Calculated values of minimum optical phonon frequency, maximum zone-centre phonon frequency without LO shift and mean nearest-neighbour distance for crystals of space group P4mm

For 13 crystals of space group P4mm, I calculated the minimum optical phonon frequency, maximum zone-centre phonon frequency without LO shift and mean nearest-neighbour distance with PET-OMAD-S as implemented in UPET 0.3.1. The results are collected in the following table.

\begin{tabular}{lrrr}
\hline
crystal & min. optical phonon at Γ (cm⁻¹) & max. phonon at Γ, no LO shift (cm⁻¹) & mean nearest-neighbour distance (Å) \\
\hline
CaSc2Sn2 & 78 & 250.45 & 2.889 \\
Mg3Ag13 & 45 & 229.89 & 2.865 \\
Cu3Ag3Sn2 & 43 & 165.92 & 2.725 \\
Na2Zn2SiSe & 35 & 291.63 & 2.674 \\
Zn2PbSbP & 25 & 223.44 & 2.666 \\
SrMg2AsP & 83 & 387.38 & 2.632 \\
RbTi2PC & 64 & 564.40 & 2.346 \\
KTi2PC & 81 & 567.86 & 2.314 \\
CoSbS3 & -44 & 368.48 & 2.263 \\
TaMo2SbN2 & 83 & 560.49 & 2.227 \\
SnPbO3 & -64 & 633.48 & 2.138 \\
Ba2ScVN4 & 94 & 864.44 & 2.135 \\
PbTiO3 & 90 & 647.15 & 1.995 \\
\hline
\end{tabular}

- There is a general tendency for the maximum zone-centre phonon frequency without LO shift to be lower when the mean nearest-neighbour distance is larger.
- The tendency does not hold for CaSc2Sn2 and Cu3Ag3Sn2. The mean nearest-neighbour distance of CaSc2Sn2 is larger (2.889 Å, against 2.725 Å for Cu3Ag3Sn2). Its maximum zone-centre phonon frequency without LO shift is higher (250.45 cm⁻¹, against 165.92 cm⁻¹).
- In this set, the mean nearest-neighbour distance is largest for CaSc2Sn2 and smallest for PbTiO3.

Following common practice, I report imaginary phonon frequencies as negative numbers in the table. Any such value indicates that the structure is not stable in this form.